The table lists the volume per atom, density and formation energy of 9 crystals that contain strontium, calculated with PBEsol in GPAW 26.7.0. The mean atomic mass column is taken from the formulas rather than computed.

| crystal | structure | volume per atom (Å³) | density (g/cm³) | formation energy (eV/atom) | mean atomic mass (u) |
|---|---|---|---|---|---|
| Sr4TeO3 | Pm-3m | 23.22 | 4.703 | −1.9345 | 66 |
| SrTaNiAs2 | I-4m2 | 20.12 | 7.877 | −0.6295 | 95 |
| SrZn3Ga | I4mm | 19.63 | 5.979 | −0.2828 | 71 |
| Na2SrSiS4 | P-42_1m | 27.16 | 2.216 | −1.2245 | 36 |
| Sr2SnPbO6 | P4/mmm | 14.19 | 6.989 | −1.9742 | 60 |
| SrCaScReO6 | R-3m | 12.46 | 6.062 | −2.7069 | 45 |
| BaSrBi2O6 | Cm | 15.96 | 7.686 | −1.8846 | 74 |
| SrSn2Sb2 | P-3m1 | 32.27 | 5.851 | −0.3093 | 114 |
| Sr2NbSnO6 | P4/mmm | 13.25 | 6.050 | −2.5567 | 48 |

On the whole, entries whose volume per atom is larger also show a higher formation energy. Na2SrSiS4 runs against this trend: its volume per atom is larger than that of SrZn3Ga (27.16 Å³ against 19.63 Å³), yet its formation energy, at −1.2245 eV/atom, is lower than the −0.2828 eV/atom of SrZn3Ga. Of all entries, SrZn3Ga has the highest formation energy, at −0.2828 eV/atom, and SrCaScReO6 the lowest, at −2.7069 eV/atom.